# Results for density, maximum zone-centre phonon frequency without LO shift and bulk modulus of crystals that contain magnesium

This table contains 16 crystals that contain magnesium. Their density, maximum zone-centre phonon frequency without LO shift and bulk modulus were computed in VASP with PBE.

| crystal | structure | density (g/cm³) | max. phonon at Γ, no LO shift (cm⁻¹) | bulk modulus (GPa) |
|---|---|---|---|---|
| Mg2ZnS3 | P3m1 | 2.63 | 376 | 59.66 |
| MgZn6CdS8 | P-42m | 3.84 | 369 | 65.72 |
| LaMg | CsCl type | 4.35 | 194 | 34.76 |
| Mg2ZrTiO6 | P4/mmm | 3.75 | 872 | 167.24 |
| MgScGaO4 | R3m | 4.15 | 643 | 155.92 |
| Mg2ZrO4 | spinel | 4.11 | 742 | 142.12 |
| Mg2HfGeO6 | R3 | 6.06 | 672 | 154.70 |
| CaMg2N2 | P-3m1 | 2.89 | 486 | 101.40 |
| MgCd2 | cubic Laves | 6.02 | 213 | 46.24 |
| Mg4Te3S | P-4m2 | 3.41 | 306 | 38.13 |
| MgHfAs2 | I-42d | 5.24 | 237 | 53.28 |
| MgZnSe2 | P6_3mc | 4.07 | 315 | 50.07 |
| Ba2MgWO6 | Fm-3m | 6.97 | 780 | 121.61 |
| Mg2AsCl | R3m | 2.41 | 317 | 26.46 |
| MgSi2SnO7 | C2 | 4.04 | 1121 | 148.11 |
| MgS | rock salt | 2.63 | 227 | 74.82 |

A tendency is seen for the maximum zone-centre phonon frequency without LO shift to rise with the bulk modulus: a higher bulk modulus mostly goes with a higher maximum zone-centre phonon frequency without LO shift. An exception is found in MgS and Mg2AsCl: the bulk modulus of MgS is higher (74.82 GPa against 26.46 GPa), yet its maximum zone-centre phonon frequency without LO shift is lower (227 cm⁻¹ against 317 cm⁻¹).